# The band gap, mean nearest-neighbour distance and formation energy of crystals of space group R-3m that contain fluorine

For 9 crystals of space group R-3m that contain fluorine, the band gap, mean nearest-neighbour distance and formation energy were calculated with PBE, using CP2K. The table collects the results. Mean atomic masses are given by the formula of each crystal and are not results of the calculations.

| crystal | mean atomic mass (u) | band gap (eV) | mean nearest-neighbour distance (Å) | formation energy (eV/atom) |
|---|---|---|---|---|
| LiHF2 | 11.49 | 7.95 | 1.380 | −2.31 |
| NaHF2 | 15.50 | 6.70 | 1.456 | −2.23 |
| NaScF4 | 23.99 | 6.09 | 2.149 | −3.51 |
| Li4PdPtF12 | 30.96 | 1.65 | 1.975 | −1.91 |
| NaYF4 | 31.31 | 6.75 | 2.279 | −3.65 |
| NaInF4 | 35.63 | 3.86 | 2.218 | −2.56 |
| K4PdPtF12 | 38.10 | 1.62 | 2.190 | −2.13 |
| Rb4PdPtF12 | 48.41 | 1.64 | 2.220 | −2.15 |
| Cs4PdPtF12 | 58.95 | 1.66 | 2.260 | −2.17 |

The largest band gap belongs to LiHF2 (7.95 eV), the smallest band gap to K4PdPtF12 (1.62 eV). The band gap and the formation energy tend to move in opposite directions: a larger band gap usually comes with a lower formation energy. LiHF2 and NaScF4 go against the tendency. With 7.95 eV against 6.09 eV, the band gap of LiHF2 is larger, while its formation energy, −2.31 eV/atom, is higher than that of NaScF4, −3.51 eV/atom. NaHF2 and NaInF4 also break the trend. The band gap of NaHF2 is larger (6.70 eV vs. 3.86 eV), but its formation energy is higher (−2.23 eV/atom vs. −2.56 eV/atom). Averaged over the 4 crystals that contain platinum, the band gap is 1.64 eV. For the remaining crystals it is 6.27 eV.